**A table of minimum direct gaps for crystals that contain cadmium**

For 8 crystals that contain cadmium, we calculate the minimum direct gaps with LDA, running the calculations in FLEUR, and collect the results in the table below. A prior relaxation with r2SCAN+D3(BJ) fixes the crystal structures used here. The mean atomic mass is simple arithmetic on the formula, not an output of the calculations.

| crystal | structure | minimum direct gap (eV) | mean atomic mass (u) |
|---|---|---|---|
| K2CdCl2F2 | P4/mmm | 3.8 | 42.8 |
| CdCl2 | R-3m | 3.4 | 61.1 |
| CdBr2 | R-3m | 2.7 | 90.7 |
| CdI2 | P6_3mc | 2.2 | 122.1 |
| Cd3Br4Cl2 | P-1 | 2.8 | 80.9 |
| ZnCd2Cl6 | P-3m1 | 3.3 | 55.9 |
| CdHg3O4 | Pm | 1.1 | 97.3 |
| Cs2CdCl2F2 | P4/mmm | 3.6 | 69.6 |

The minimum direct gap ranges from 1.1 eV for CdHg3O4 up to 3.8 eV for K2CdCl2F2. The table shows an opposing tendency: a larger minimum direct gap usually goes with a lower mean atomic mass. The trend does not hold for Cs2CdCl2F2 and ZnCd2Cl6. The minimum direct gap of Cs2CdCl2F2 (3.6 eV) exceeds that of ZnCd2Cl6 (3.3 eV), while the mean atomic mass of Cs2CdCl2F2 (69.6 u) is higher than the 55.9 u of ZnCd2Cl6.